The table lists Fermi velocity and density of states near the Fermi level for 8 crystals of space group Cmmm, calculated with LDA in SIESTA 5.4.2. All structures were relaxed with r2SCAN before these calculations. The mass column is derived from the formula alone.

| crystal | mean Fermi velocity (×10⁵ m/s) | DOS within 0.2 eV of the Fermi level (states/eV per atom) | mean atomic mass (u) |
|---|---|---|---|
| PtIr | 5.363 | 1.2 | 193.7 |
| IrW | 4.134 | 0.7 | 188.0 |
| VW3 | 6.217 | 0.5 | 150.6 |
| AgIr | 3.707 | 1.1 | 150.0 |
| WMo | 7.719 | 0.6 | 139.9 |
| CuIr | 3.843 | 1.1 | 127.9 |
| NiIr | 2.920 | 1.8 | 125.5 |
| MnIr | 4.444 | 1.0 | 123.6 |

Fermi velocity is highest for WMo, at 7.719 ×10⁵ m/s, and lowest for NiIr, at 2.920 ×10⁵ m/s. The table shows density of states near the Fermi level falling as Fermi velocity rises. Crystals with a higher Fermi velocity mostly have a lower density of states near the Fermi level. Compare PtIr and IrW: Fermi velocity is 5.363 ×10⁵ m/s and 4.134 ×10⁵ m/s, density of states near the Fermi level is 1.2 states/eV per atom and 0.7 states/eV per atom. So PtIr has the higher Fermi velocity but the higher density of states near the Fermi level. Averaged over the 3 crystals that contain tungsten, Fermi velocity is 6.023 ×10⁵ m/s. Over the remaining crystals it is 4.055 ×10⁵ m/s.